# Energy above the bulk and layer spacing of sheets that contain arsenic

Using VASP 6.6.1 with PBE+D3(BJ), we calculated the energy above the bulk and layer spacing for 11 sheets that contain arsenic. The table shows what came out.

```
crystal,form,energy above the bulk (J/m²),layer spacing (Å)
PtAsBr,3 layers,0.499,5.9510
BiAsTe2Se,2 layers,0.475,9.7020
MgZnAsCl,2 layers,0.378,6.7138
GaSb2AsP2,2 layers,0.512,10.1728
NbAsS4,2 layers,0.454,5.9064
As4Se3S3,3 layers,0.512,6.5073
Bi4AsTe4Cl,2 layers,0.464,9.8749
InAsS4,2 layers,0.377,5.5443
SbAsTe2Se,3 layers,0.470,9.6352
Cd2AsI,2 layers,0.283,7.5969
VAsBr,2 layers,0.692,6.1525
```

Of the crystals in the table, GaSb2AsP2 has the largest layer spacing, at 10.1728 Å, and InAsS4 has the smallest layer spacing, at 5.5443 Å. Knowing the energy above the bulk of a crystal here tells us little about its layer spacing. The mean layer spacing is 9.7374 Å for the 3 crystals that contain tellurium and 6.8181 Å for those that do not.